Calculated maximum atomic spin moment, degree of spin polarisation near the Fermi level and density of states near the Fermi level of 13 crystals of three elements (RPBE, Quantum ESPRESSO). The structures used here were relaxed with PBE in advance. The formula alone gives the mean atomic mass. It is not a calculated result.

```
crystal           structure  max. spin moment of an atom (μB)  mean atomic mass (u)  degree of spin polarisation (%)  DOS within 0.2 eV of the Fermi level (states/eV per atom)
MnAgP                 P-62m                              4.00                 64.59                            29.47                                                       0.72
Mn2Co3Pt3             P-4m2                              3.43                108.99                            18.91                                                       1.29
TiFeO3                  R-3                              3.41                 30.34                           100.00                                                       0.44
CrAuTe2               P-3m1                              3.27                126.04                            31.89                                                       0.36
CrAuSe2               P-3m1                              3.05                101.73                            41.40                                                       0.25
Fe3Co2Pd             P4/mmm                              2.94                 65.30                            56.21                                                       0.64
Fe2CoPd              P4/mmm                              2.92                 69.26                            55.11                                                       0.66
Fe3Co2Pt             P4/mmm                              2.92                 80.08                            55.26                                                       0.67
MnFe3Co2             P4/mmm                              2.83                 56.72                            26.38                                                       0.78
Fe3Co2Ni             P4/mmm                              2.81                 57.35                            70.29                                                       0.85
SrRuO3     cubic perovskite                              1.08                 47.34                             9.27                                                       0.41
LiRhF6                  R-3                              0.93                 27.98                            99.98                                                       0.78
LiIrF6                  R-3                              0.90                 39.14                           100.00                                                       0.83
```

Across the table, maximum atomic spin moment and density of states near the Fermi level vary without a clear relation. The series Fe3Co2Ni 0.85 states/eV per atom, Fe3Co2Pd 0.64 states/eV per atom, Fe3Co2Pt 0.67 states/eV per atom changes one element down a group without a steady change in the density of states near the Fermi level.